# Calculated volume per atom and density of crystals of space group I-42m

This table gives volume per atom and density for 8 crystals of space group I-42m. None of these values are measured. They come from PET-MAD-S 1.6 calculations carried out in UPET. The mean atomic mass in the table is not a result of the calculations. It follows directly from the formula.

```
crystal,volume per atom (Å³),mean atomic mass (u),density (g/cm³)
LaAl2BiO6,10.74,50,7.7
SrCaHf2O6,13.25,58,7.3
Ga3InN4,12.33,48,6.4
La2WO6,16.55,62,6.2
AlIn2BN4,11.29,40,5.9
CdCu2SiTe4,28.04,97,5.8
NaLiGa2Te4,32.03,85,4.4
CsKY2Cd2N4,23.91,63,4.4
```

Crystals with a larger volume per atom mostly have a lower density, though this is a tendency and not a strict rule. Compare SrCaHf2O6 with AlIn2BN4. Although SrCaHf2O6 has the larger volume per atom (13.25 Å³ versus 11.29 Å³), its density of 7.3 g/cm³ is higher than the 5.9 g/cm³ of AlIn2BN4. Density is mean atomic mass over volume per atom. For SrCaHf2O6 the volume per atom is larger than for AlIn2BN4, but the mean atomic mass is also larger, 58 u against 40 u, and this is what makes SrCaHf2O6 the denser crystal. If we separate out the 3 crystals that contain oxygen, their mean density comes to 7.1 g/cm³, against 5.4 g/cm³ for the rest.